### Computed Young's modulus, density and bulk modulus across crystals that contain molybdenum

Using UPET 0.3.1 with PET-OMAD-S, we calculated the Young's modulus, density and bulk modulus of 18 crystals that contain molybdenum. The results are tabulated here.

\begin{tabular}{lrrrr}
\hline
crystal & structure & Young's modulus (GPa) & density (g/cm³) & bulk modulus (GPa) \\
\hline
MoTeS & F-43m & 43.3 & 6.489 & 62.6 \\
Mo6SbSe8 & R-3 & 88.7 & 7.350 & 68.5 \\
NaMoSO & R3m & 127.0 & 5.199 & 97.5 \\
WMoO5 & Cmcm & 147.9 & 4.880 & 147.2 \\
IrRuMo2Si8 & Cmmm & 145.7 & 6.564 & 164.1 \\
ZrTa2MoSi8 & C222 & 275.6 & 7.393 & 165.8 \\
Ti2TaVMo2 & Imm2 & 139.9 & 9.008 & 170.7 \\
Ti2TaVMo2 & Pmma & 140.9 & 9.009 & 171.2 \\
Ti2WMoCN & Imm2 & 239.4 & 9.109 & 209.3 \\
AgMo3 & Cu3Au type & 215.7 & 10.691 & 231.1 \\
TaMo2 & Fmmm & 210.7 & 12.884 & 233.0 \\
TiMoN & Pmn2\_1 & 310.1 & 7.449 & 241.2 \\
NbMo5 & Cmmm & 229.0 & 10.125 & 241.2 \\
TaWMo10 & I4/mmm & 251.0 & 11.807 & 256.4 \\
Nb2MoCN2 & P3m1 & 175.8 & 8.466 & 276.8 \\
ZrNb2MoN4 & P-3m1 & 414.9 & 8.265 & 292.1 \\
W3MoN4 & P-6m2 & 312.4 & 14.530 & 353.6 \\
WMo2N3 & Cm & 515.9 & 11.743 & 354.6 \\
\hline
\end{tabular}

Where the bulk modulus is higher, the Young's modulus is usually higher too. This does not hold for Nb2MoCN2 and ZrTa2MoSi8: Nb2MoCN2 has the higher bulk modulus (276.8 GPa against 165.8 GPa), but its Young's modulus is lower (175.8 GPa against 275.6 GPa).

A further exception is Ti2TaVMo2 (Imm2): its bulk modulus of 170.7 GPa is higher than the 147.2 GPa of WMoO5, yet its Young's modulus of 139.9 GPa is lower than that of WMoO5 (147.9 GPa). On average, bulk modulus is 287.9 GPa for the 6 crystals that contain nitrogen and 167.4 GPa for the rest. Despite similar bulk moduli, 353.6 GPa for W3MoN4 and 354.6 GPa for WMo2N3, their Young's moduli differ clearly: 312.4 GPa against 515.9 GPa. We find the lowest bulk modulus for MoTeS, 62.6 GPa, and the highest for WMo2N3, 354.6 GPa.